This entry collects the elastic constant C13, minimum optical phonon frequency and mean nearest-neighbour distance of 9 crystals of space group I4_1/a. All values come from PET-MAD-S 1.6 calculations run in UPET 0.3.1.

```
crystal  C13 (GPa)  min. optical phonon at Γ (cm⁻¹)  mean nearest-neighbour distance (Å)
CaWSe4       27.69                            41.00                               2.4484
BaWS4        24.54                            27.76                               2.3656
CaWS4        32.02                            66.09                               2.3248
Li4AsH       15.84                            98.13                               1.9948
Li4NF        22.15                           139.33                               1.9261
Cu2PtO4      65.02                           104.87                               1.8770
Cu2PdO4      74.30                           122.56                               1.8752
MgMoO4       73.39                            90.30                               1.8457
ZrGeO4      132.42                           164.53                               1.8333
```

- Sorting the table by mean nearest-neighbour distance shows the minimum optical phonon frequency changing in the opposite direction in most cases, if not in all.
- Among the crystals that break the pattern are Li4NF and MgMoO4, where a larger mean nearest-neighbour distance for Li4NF (1.9261 Å against 1.8457 Å) goes with a higher minimum optical phonon frequency (139.33 cm⁻¹ against 90.30 cm⁻¹).
- No crystal here exceeds ZrGeO4 in minimum optical phonon frequency, and none falls below BaWS4, whose value of 27.76 cm⁻¹ compares with 164.53 cm⁻¹ for ZrGeO4.